**Vanadium-doped crystals: change in volume per atom, distance to the site's neighbours and substitution energy**

The table below lists the change in volume per atom, distance to the site's neighbours and substitution energy of 7 vanadium-doped crystals, all calculated with r2SCAN+D3(BJ)-ATM in the unnamed code.

| crystal | crystal structure | defect | change in volume (%) | mean distance to neighbours (Å) | substitution energy (eV) |
|---|---|---|---|---|---|
| Nb2O5 | C2/c | V-doped, cell of 28 atoms | -1.694 | 1.9234 | 1.8 |
| TiB2 | P6/mmm | V-doped, cell of 24 atoms | -1.190 | 2.3464 | 1.1 |
| TiS2 | CdI2 type | V-doped, cell of 27 atoms | -0.903 | 2.3805 | 1.7 |
| TaAs | I4_1md | V-doped, cell of 36 atoms | -0.644 | 2.5514 | 0.4 |
| CaMoO4 | I4_1/a | V-doped, cell of 48 atoms | -0.285 | 1.7204 | 1.4 |
| GeSnO4 | Cmmm | V-doped, cell of 24 atoms | 0.613 | 1.9428 | -2.5 |
| K3NaSe2O8 | P-3m1 | V-doped, cell of 42 atoms | 0.721 | 1.7049 | -3.8 |

V-doped K3NaSe2O8 tops the list for change in volume per atom with 0.721 %, while V-doped Nb2O5 comes last with -1.694 %. As a rule, the substitution energy falls as the change in volume per atom rises in this table.

The tendency has exceptions, among them V-doped TiS2 and V-doped TiB2. Although the change in volume per atom of V-doped TiS2 is larger, at -0.903 % against -1.190 %, its substitution energy is higher: 1.7 eV against 1.1 eV. For change in volume per atom, the 4 crystals that contain oxygen average -0.161 %, against -0.912 % for the others. Each defect is neutral, and its energy assumes that atoms are exchanged with the pure elements.